The table below lists the outward shift of the neighbours and maximum gap near the Fermi level of 9 point defects in crystals that contain silicon, all calculated with LDA in CP2K.

```
crystal	crystal structure	defect	mean outward shift of neighbours (Å)	max. gap near the Fermi level (eV)
SnSiO4	I4_1/amd	O vacancy, cell of 35 atoms	-0.20	2.235
SiC	P6_3mc	C-on-Si antisite (site 2 of 2), cell of 32 atoms	-0.18	1.548
TiSiO4	F-43m	Si-on-Ti antisite, cell of 24 atoms	-0.15	3.702
SiGe	C2/m	Si-on-Ge antisite, −1% biaxial strain in the (11-20) plane, cell of 36 atoms	-0.03	0.426
SiGe3	P6_3mc	Si-on-Ge antisite (next to 1 Ge and 3 Si), cell of 32 atoms	-0.03	0.291
SiGe4Sn	Cm	Sn-on-Ge antisite (site 8 of 8), cell of 36 atoms	0.12	0.247
Si6Ge7Sn	R3	Sn-on-Si antisite (site 1 of 2), cell of 28 atoms	0.16	0.510
Si7Ge	R3m	Si vacancy (site 5 of 7), cell of 31 atoms	0.16	0.290
Si3Sn	P-4m2	Sn-on-Si antisite (next to 4 Si), cell of 32 atoms	0.17	0.287
```

As a general pattern, the maximum gap near the Fermi level tends to be smaller where the outward shift of the neighbours is larger. Some crystals may not follow it. Exceptions do occur, such as the Sn-on-Si antisite in Si6Ge7Sn compared with the Si-on-Ge antisite in SiGe3. With 0.16 Å against −0.03 Å, the Sn-on-Si antisite in Si6Ge7Sn has the larger outward shift of the neighbours, but its maximum gap near the Fermi level (0.510 eV) is larger than that of the Si-on-Ge antisite in SiGe3 (0.291 eV).